Films with (100) faces: work function, mean nearest-neighbour distance and surface energy

This table holds work function, mean nearest-neighbour distance and surface energy for 9 films with (100) faces, all calculated in the unnamed code at the r2SCAN level.

| crystal | crystal structure | film | work function (eV) | mean nearest-neighbour distance (Å) | surface energy (J/m²) |
|---|---|---|---|---|---|
| VO2(100) | Pnma | 9.3 Å | 5.9 | 1.8114 | 0.527 |
| CoNiSi2(100) | P2_1 | 8.8 Å | 5.1 | 2.2480 | 2.088 |
| YSc2In2N5(100) | C2/m | 18.7 Å | 5.0 | 2.2225 | 2.403 |
| WSiGe(100) | I4mm | 8.1 Å | 5.0 | 2.5790 | 2.431 |
| ReGe2(100) | C2/m | 12.0 Å | 4.7 | 2.5245 | 1.698 |
| TiTa2Si2(100) | P4/mbm | 13.2 Å | 4.3 | 2.5119 | 3.001 |
| In2Ag(100) | I4/mcm | 13.6 Å | 4.1 | 2.8954 | 0.663 |
| ThCoSi3(100) | I4mm | 12.4 Å | 3.9 | 2.4022 | 1.409 |
| Zr2TaGe2(100) | P4/mbm | 6.9 Å | 3.8 | 2.6939 | 2.463 |

A larger work function generally goes with a smaller mean nearest-neighbour distance, though not in every case. Compare WSiGe(100) and ThCoSi3(100): work function is 5.0 eV and 3.9 eV, mean nearest-neighbour distance is 2.5790 Å and 2.4022 Å. So WSiGe(100) has the larger work function but the larger mean nearest-neighbour distance. The largest work function in the table belongs to VO2(100) (5.9 eV), the smallest to Zr2TaGe2(100) (3.8 eV).